### Computed band gap, bulk modulus and Debye temperature of crystals of space group I4/mmm that contain chlorine

The calculations covered 6 crystals of space group I4/mmm that contain chlorine. They were done in Quantum ESPRESSO with PBE. The table records the band gap, bulk modulus and Debye temperature for each.

```
crystal      band gap (eV)  bulk modulus (GPa)  elastic Debye temperature (K)
Li4AgCl5             1.825                32.4                          279.8
Cs2Ca2BrCl5          4.974                23.0                          213.1
Na4BrCl3             4.675                22.3                          269.7
Cs2CdCl2F2           3.413                20.0                          148.8
Cs2Ca2Br5Cl          4.422                19.9                          176.5
Cs2CdCl4             3.113                16.4                          144.8
```

A higher bulk modulus generally went with a higher Debye temperature. This was a tendency, not a strict rule. Compare Cs2Ca2BrCl5 with Na4BrCl3. The bulk modulus of Cs2Ca2BrCl5 was 23.0 GPa, that of Na4BrCl3 was 22.3 GPa. The Debye temperature came to 213.1 K and 269.7 K. So the Debye temperature of Cs2Ca2BrCl5 was lower, against the tendency.